# Defect formation energy and maximum shift of a host atom for point defects in crystals that contain manganese

Calculated defect formation energy and maximum shift of a host atom of 11 point defects in crystals that contain manganese are given below. Method: SevenNet-l3i5. Program: SevenNet.

| crystal | crystal structure | defect | defect formation energy (eV) | max. shift of a host atom (Å) |
|---|---|---|---|---|
| MnGa4 | Im-3m | Mn vacancy, cell of 29 atoms | 1.67 | 0.08 |
| MnBi2Te4 | – | Mn vacancy, sheet, cell of 27 atoms | 0.11 | 0.35 |
| Mn3Ge | Cu3Au type | Mn vacancy, cell of 31 atoms | 0.92 | 0.07 |
| Sc2MnSe4 | spinel | Mn vacancy, cell of 27 atoms | 1.46 | 0.10 |
| MnS | R-3m | B interstitial, cell of 29 atoms | 2.02 | 1.48 |
| Mg2Mn2N | P4/mmm | Mg vacancy, cell of 29 atoms | -0.98 | 0.90 |
| ZrMn2 | cubic Laves | Mn-on-Zr antisite, cell of 24 atoms | 1.97 | 0.09 |
| MnNi9Pt2 | Cmmm | Ni vacancy (site 1 of 4), cell of 23 atoms | 1.10 | 0.07 |
| Mn | fcc | Mn interstitial, cell of 28 atoms | 3.87 | 0.29 |
| MnFe2Ni6Pd3 | Pm | Ni vacancy (next to 2 Fe, 2 Mn, 4 Ni and 4 Pd), cell of 23 atoms | 0.86 | 0.25 |
| Mn2Cu2SbAs | P4mm | As-on-Sb antisite, cell of 24 atoms | -0.45 | 0.17 |

In this table, defect formation energy does not follow maximum shift of a host atom in any clear way. Charge state: neutral. Reference for atoms added or removed: the pure elements.